Here are the surface energy and mean nearest-neighbour distance I calculated for 9 films with (11-20) faces, using SevenNet-0 as implemented in SevenNet.

| crystal | crystal structure | film | surface energy (J/m²) | mean nearest-neighbour distance (Å) |
|---|---|---|---|---|
| LiTaO3(11-20) | R3c | 7.8 Å | 1.2 | 1.9101 |
| AlBN2(11-20) | P3m1 | 7.1 Å | 1.0 | 1.5962 |
| YCuO2(11-20) | R-3m | 7.0 Å | 0.9 | 1.9032 |
| InCuO2(11-20) | R-3m | 6.7 Å | 0.7 | 1.9103 |
| NaBiO3(11-20) | R-3 | 5.6 Å | 0.7 | 2.1216 |
| MgZnSe2(11-20) | R3m | 6.2 Å | 0.4 | 2.4597 |
| Zn2SeS(11-20) | R3m | 5.8 Å | 0.4 | 2.3306 |
| AlGa2SbAs2(11-20) | P3m1 | 4.1 Å | 0.4 | 2.4768 |
| CdHg(11-20) | R-3m | 3.5 Å | 0.2 | 3.0648 |

The mean nearest-neighbour distance tends to move opposite to the surface energy, in the sense that crystals whose surface energy is higher mostly have a smaller mean nearest-neighbour distance. Not every pair fits, though. LiTaO3(11-20) has a surface energy of 1.2 J/m² and AlBN2(11-20) one of 1.0 J/m², so LiTaO3(11-20) is the one with the higher surface energy, and still its mean nearest-neighbour distance of 1.9101 Å is larger than the 1.5962 Å of AlBN2(11-20). The highest surface energy belongs to LiTaO3(11-20) and the lowest surface energy belongs to CdHg(11-20), with values of 1.2 J/m² and 0.2 J/m².